# Films with (100) faces: minimum direct gap, electron affinity and ionisation energy

The table below lists the minimum direct gap, electron affinity and ionisation energy of 13 films with (100) faces, all calculated with PBEsol in CP2K 2026.2. We take the structures as relaxed with PBE and do not relax them again.

```json
[
  {"crystal": "MgCu2O3(100)", "crystal structure": "Pmmn", "film": "8.1 Å", "minimum direct gap (eV)": 0.2, "electron affinity (eV)": 4.51, "ionisation energy (eV)": 4.661},
  {"crystal": "AlGa2Sb2As(100)", "crystal structure": "Imm2", "film": "8.6 Å", "minimum direct gap (eV)": 0.4, "electron affinity (eV)": 4.25, "ionisation energy (eV)": 4.669},
  {"crystal": "TeSe(100)", "crystal structure": "C2", "film": "11.0 Å", "minimum direct gap (eV)": 0.8, "electron affinity (eV)": 4.81, "ionisation energy (eV)": 5.441},
  {"crystal": "Si4GeSn(100)", "crystal structure": "Imm2", "film": "4.0 Å, H-capped", "minimum direct gap (eV)": 1.5, "electron affinity (eV)": 3.30, "ionisation energy (eV)": 4.763},
  {"crystal": "Cs2Se3(100)", "crystal structure": "Cmc2_1", "film": "4.1 Å", "minimum direct gap (eV)": 1.5, "electron affinity (eV)": 3.02, "ionisation energy (eV)": 4.422},
  {"crystal": "Sr2TiSnO6(100)", "crystal structure": "I4/m", "film": "8.5 Å", "minimum direct gap (eV)": 2.3, "electron affinity (eV)": 3.97, "ionisation energy (eV)": 6.280},
  {"crystal": "GaAlN2(100)", "crystal structure": "Pca2_1", "film": "5.5 Å", "minimum direct gap (eV)": 2.4, "electron affinity (eV)": 3.58, "ionisation energy (eV)": 5.762},
  {"crystal": "YNbO4(100)", "crystal structure": "P2_1", "film": "15.6 Å", "minimum direct gap (eV)": 2.9, "electron affinity (eV)": 4.10, "ionisation energy (eV)": 6.904},
  {"crystal": "Mg5ZnO6(100)", "crystal structure": "C2/m", "film": "6.4 Å", "minimum direct gap (eV)": 3.0, "electron affinity (eV)": 2.31, "ionisation energy (eV)": 5.204},
  {"crystal": "Mg2ClF3(100)", "crystal structure": "–", "film": "9 Å, Cl at the surface", "minimum direct gap (eV)": 3.2, "electron affinity (eV)": 4.16, "ionisation energy (eV)": 7.335},
  {"crystal": "ZrO2(100)", "crystal structure": "Pca2_1", "film": "10.6 Å", "minimum direct gap (eV)": 3.7, "electron affinity (eV)": 3.55, "ionisation energy (eV)": 7.216},
  {"crystal": "MgSiO3(100)", "crystal structure": "C2/m", "film": "6.3 Å", "minimum direct gap (eV)": 4.9, "electron affinity (eV)": 3.01, "ionisation energy (eV)": 7.736},
  {"crystal": "MgF2(100)", "crystal structure": "–", "film": "9 Å, F at the surface", "minimum direct gap (eV)": 6.4, "electron affinity (eV)": 3.19, "ionisation energy (eV)": 9.473}
]
```

No crystal here has a minimum direct gap above that of MgF2(100), 6.4 eV, and none falls below that of MgCu2O3(100), 0.2 eV. Where the minimum direct gap is larger, the ionisation energy tends to be higher too. Compare Mg5ZnO6(100) with Sr2TiSnO6(100). The minimum direct gap is larger for Mg5ZnO6(100), 3.0 eV against 2.3 eV, and still the ionisation energy of Mg5ZnO6(100) is lower: 5.204 eV against 6.280 eV.